**Calculated surface energy and mean nearest-neighbour distance for films with (110) faces that contain tungsten**

Each row is one of 11 films with (110) faces that contain tungsten. The surface energy and mean nearest-neighbour distance come from calculations with PBEsol. The program was the unnamed code.

```
crystal       crystal structure    film  surface energy (J/m²)  mean nearest-neighbour distance (Å)
Ta5W4Mo(110)             P4/mmm   9.1 Å                  3.108                                 2.72
Ta2RuW(110)              P4/mmm  11.2 Å                  3.077                                 2.67
Nb4WMo5(110)             P4/mmm   9.0 Å                  2.915                                 2.68
WMoSi4(110)                Imma   5.9 Å                  2.751                                 2.42
WMoN2(110)                 Pmm2   7.0 Å                  2.025                                 2.08
WP2(110)                   C2/m   8.7 Å                  1.597                                 2.37
AlWO4(110)                 C2/m   9.7 Å                  1.546                                 1.86
Al4CuW(110)                Cmme   9.0 Å                  1.516                                 2.51
NiWO4(110)                 P2/c   3.5 Å                  0.812                                 1.88
WSiO4(110)               I4_1md   8.7 Å                  0.628                                 1.74
WSnO4(110)               I4_1md   4.8 Å                 -0.137                                 1.84
```

The largest mean nearest-neighbour distance belongs to Ta5W4Mo(110), with 2.72 Å. The smallest mean nearest-neighbour distance belongs to WSiO4(110), with 1.74 Å. Here mean nearest-neighbour distance and surface energy mostly rise together. A larger mean nearest-neighbour distance usually comes with a higher surface energy. Al4CuW(110) is an exception. Its mean nearest-neighbour distance is larger than that of WMoN2(110) (2.51 Å against 2.08 Å). Yet its surface energy is lower: 1.516 J/m² against 2.025 J/m². With 1.86 Å and 1.84 Å, AlWO4(110) and WSnO4(110) are nearly level in mean nearest-neighbour distance. In surface energy they differ clearly: 1.546 J/m² against -0.137 J/m².